With LDA in FLEUR, the density of states near the Fermi level and net spin moment per atom were calculated for 9 crystals that contain lead. The table collects the results. These calculations start from structures that had already been relaxed with PBEsol. Unlike the other columns, the mean atomic mass was not calculated but taken from the formula.

```
crystal	DOS within 0.2 eV of the Fermi level (states/eV per atom)	net moment per atom (μB)	mean atomic mass (u)
MnCo2Pb (Heusler)	0.38	1.262	95
TiRuPb2O6 (I4/m)	0.56	0.000	66
MnCo3Si3Pb (R3)	0.68	0.240	65
MnCo3Sn3Pb (R3)	0.85	0.313	99
MnCoPb (half-Heusler)	1.01	1.134	107
GdRu2Pb2 (I4/mmm)	1.03	1.388	155
FePb (P2_13)	1.31	0.999	132
MnPb (CsCl type)	1.36	1.805	131
ErZnPb (half-Heusler)	5.38	0.738	147
```

At the top end of the density of states near the Fermi level range stands ErZnPb with 5.38 states/eV per atom. The bottom end is MnCo2Pb with 0.38 states/eV per atom. Crystals with a higher mean atomic mass mostly have a higher density of states near the Fermi level as well, though the rule does not hold for every pair. Against this tendency, MnCo2Pb has a higher mean atomic mass than MnCo3Si3Pb (95 u against 65 u) but a lower density of states near the Fermi level (0.38 states/eV per atom against 0.68 states/eV per atom).